# Crystals of space group Cc: band gap and mean nearest-neighbour distance

For 14 crystals of space group Cc, band gap and mean nearest-neighbour distance were calculated with PBE using the unnamed code. The results are listed below. The mean atomic mass needs no calculation. It is fixed by the formula.

| crystal | band gap (eV) | mean nearest-neighbour distance (Å) | mean atomic mass (u) |
|---|---|---|---|
| Lu4NbAlO10 | 3.540 | 1.94 | 61.23 |
| Cu2GeSe3 | 0.000 | 2.42 | 72.77 |
| Li2VO3 | 0.000 | 1.97 | 18.80 |
| HfTiN2O | 1.774 | 1.96 | 54.07 |
| In2S3 | 1.018 | 2.46 | 65.16 |
| YPd3I2N2 | 0.000 | 2.21 | 86.25 |
| Hf3Ge3N8 | 2.257 | 1.91 | 61.82 |
| Hf3MoN2 | 0.000 | 2.19 | 109.91 |
| Hf3RuN2 | 0.000 | 2.17 | 110.76 |
| Lu4NbGaO10 | 3.434 | 1.96 | 63.91 |
| Ge2SnN4 | 0.631 | 1.89 | 45.71 |
| Cs3La3Si2Br4 | 0.696 | 3.15 | 99.27 |
| Lu4NbInO10 | 2.937 | 2.03 | 66.72 |
| SiGeN2O | 3.481 | 1.71 | 28.95 |

The table shows a tendency for mean nearest-neighbour distance to be larger where mean atomic mass is higher. Compare Hf3Ge3N8 and Li2VO3: Hf3Ge3N8 has the higher mean atomic mass (61.82 u, 18.80 u), yet its mean nearest-neighbour distance of 1.91 Å is smaller than that of Li2VO3, 1.97 Å. Band gaps calculated with PBE are usually smaller than measured ones.